# Computed elastic constant C44, density and Poisson's ratio for a set of crystals that contain oxygen

For 15 crystals that contain oxygen, the elastic constant C44, density and Poisson's ratio were calculated with MACE-MPA-0. The program used was MACE. The table below shows the results. Unlike the other columns, the mean atomic mass is fixed by the formula and needs no calculation.

```
crystal              C44 (GPa)  density (g/cm³)  mean atomic mass (u)  Poisson's ratio
Zn2Cd2Ge3SnO12 (R3)      11.02            6.354                    44           0.3318
V2CrO6 (I-42m)           13.56            4.300                    28           0.4039
YAuO2 (R-3m)             17.52            7.725                    79           0.3686
PbTiO3 (P4mm)            32.95            6.973                    61           0.2631
NaLiZrMoO6 (R3)          48.58            4.314                    31           0.2742
InNO4 (P3_121)           53.37            5.045                    32           0.2916
Ta2CuAgO6 (R32)          74.67            8.771                    63           0.3233
Mg3SeO6 (R-3)            75.62            3.872                    25           0.2627
VAlNi2O6 (R3)            77.56            5.010                    29           0.3133
NaLiTa2O6 (R32)          80.20            6.965                    49           0.2463
Sr3Ti2NbO9 (P4/mmm)      85.39            5.165                    40           0.2643
La2AlFeO6 (Fm-3m)       105.49            6.523                    46           0.2487
Ba2AlSbO6 (P4/mmm)      110.11            6.451                    52           0.2273
Li2TaSbO6 (R-3)         112.07            6.283                    41           0.2156
Al2O3 (R-3c)            131.81            3.876                    20           0.2431
```

As a rule of thumb for this table, the higher the Poisson's ratio, the lower the elastic constant C44. Not every pair of crystals follows it. VAlNi2O6 and PbTiO3 do not follow this tendency. VAlNi2O6 has the higher Poisson's ratio (0.3133 against 0.2631), but its elastic constant C44 is higher (77.56 GPa against 32.95 GPa). For PbTiO3 and Sr3Ti2NbO9, the Poisson's ratio is 0.2631 and 0.2643, respectively, which is nearly the same. The elastic constant C44 is 32.95 GPa and 85.39 GPa, which is clearly different.